Calculations with PBE+D3 in VASP 6.6.1 gave the volume per atom and density for 14 crystals of two elements, which are tabulated below. The mean atomic mass was not a result of the calculations but followed from the chemical formula.

```
crystal,structure,volume per atom (Å³),density (g/cm³),mean atomic mass (u)
MgO2,Pa-3,9.6,3.2,18.77
BN,R3m,9.2,2.2,12.41
PbTe,rock salt,34.5,8.0,167.40
HoSe,rock salt,24.2,8.4,121.95
LaRu2,cubic Laves,18.4,10.3,113.68
TmS,rock salt,21.0,8.0,100.50
ZnS,wurtzite,19.5,4.1,48.72
CdO,rock salt,13.5,7.9,64.20
In2Au,antifluorite,24.1,9.8,142.20
HfC,rock salt,12.3,12.8,95.25
RbCl,CsCl type,31.9,3.2,60.46
TaSe2,CdI2 type,21.8,8.6,112.96
HgTe,zinc blende,35.1,7.8,164.09
Nb2O5,C2,11.4,5.5,37.97
```

The highest density in the table was found for HfC, at 12.8 g/cm³, and the lowest for BN, at 2.2 g/cm³. The mean atomic mass tended to rise with the density. The tendency did not hold for HfC compared with HgTe: with a higher density (12.8 g/cm³ against 7.8 g/cm³), HfC had a lower mean atomic mass, 95.25 u against 164.09 u. Density is the mean atomic mass divided by the volume per atom. For HgTe, the volume per atom of 35.1 Å³, against 12.3 Å³ for HfC, was large enough to make it the less dense crystal even though its atoms were heavier. A second deviation was observed for LaRu2, whose density of 10.3 g/cm³ exceeded the 8.0 g/cm³ of PbTe, and whose mean atomic mass of 113.68 u was nonetheless lower than that of PbTe (167.40 u). The lower density of PbTe compared with LaRu2, despite its heavier atoms, followed from its larger volume per atom, 34.5 Å³ against 18.4 Å³. Density equals mean atomic mass over volume per atom, so the larger volume more than offset the heavier atoms. The mean atomic mass of CdO (64.20 u) and that of HgTe (164.09 u) differed clearly, although their density was nearly the same, at 7.9 g/cm³ and 7.8 g/cm³.